The table lists 14 crystals that contain oxygen with their band gaps, calculated with r2SCAN in VASP. The structures used here had first been relaxed with PBEsol. The mean atomic mass needs no calculation beyond the formula itself.

| crystal | structure | mean atomic mass (u) | band gap (eV) |
|---|---|---|---|
| BaCeO3 | Pnma | 65 | 2.49 |
| CeFePO | P4/nmm | 61 | 0.00 |
| Hf2TiWO8 | C222 | 60 | 0.00 |
| Cu7AgO4 | C2/m | 51 | 0.72 |
| SnO2 | P2_1 | 50 | 2.65 |
| ZrTi2PbO6 | I-42m | 49 | 0.00 |
| HfTi3O8 | I-42m | 38 | 2.94 |
| GeO2 | Fddd | 35 | 3.69 |
| NbAlO4 | P-4m2 | 31 | 2.60 |
| V2MnNiO7 | C2 | 30 | 0.21 |
| Na2NbPO6 | R32 | 27 | 2.45 |
| Si3GeO8 | Immm | 24 | 4.64 |
| MnFeC2O6 | R-3 | 23 | 0.00 |
| Be4TeO7 | F-43m | 23 | 2.15 |

The mean atomic mass is 51 u for Cu7AgO4 and 50 u for SnO2, nearly the same. The band gap, however, is 0.72 eV for Cu7AgO4 and 2.65 eV for SnO2. In this table, the mean atomic mass and the band gap show no clear relation.